The table below gives elastic constant C44, shear modulus and mean nearest-neighbour distance for 12 crystals of two elements, all calculated with r2SCAN+rVV10 using VASP.

| crystal | structure | C44 (GPa) | shear modulus (GPa) | mean nearest-neighbour distance (Å) |
|---|---|---|---|---|
| VB2 | P6/mmm | 237.3 | 259.25 | 1.9125 |
| Si7Pb | I-42m | 67.6 | 55.79 | 2.3855 |
| InN | zinc blende | 82.7 | 53.17 | 2.1614 |
| NaF | rock salt | 34.8 | 43.34 | 2.2753 |
| WSe2 | P6_3/mmc | 15.9 | 37.57 | 2.5294 |
| InP | zinc blende | 45.8 | 33.85 | 2.5482 |
| SnO | P4/nmm | 33.0 | 30.42 | 2.2214 |
| InAs | zinc blende | 37.6 | 28.08 | 2.6354 |
| InSb | zinc blende | 29.7 | 22.41 | 2.8262 |
| GeH | P-3m1 | 10.1 | 19.85 | 1.5354 |
| InBi | zinc blende | 20.8 | 15.58 | 2.9139 |
| RbH | rock salt | 6.8 | 8.98 | 2.9765 |

Of all entries, VB2 has the highest shear modulus, at 259.25 GPa, and RbH has the lowest, at 8.98 GPa. I see a general tendency for a higher elastic constant C44 to go with a higher shear modulus. One exception is InAs: its elastic constant C44 is higher than that of WSe2 (37.6 GPa against 15.9 GPa), yet its shear modulus is lower (28.08 GPa against 37.57 GPa). In the series InN 53.17 GPa, InP 33.85 GPa, InAs 28.08 GPa, InSb 22.41 GPa, InBi 15.58 GPa, only one element changes, moving down its group, and the shear modulus goes down every time.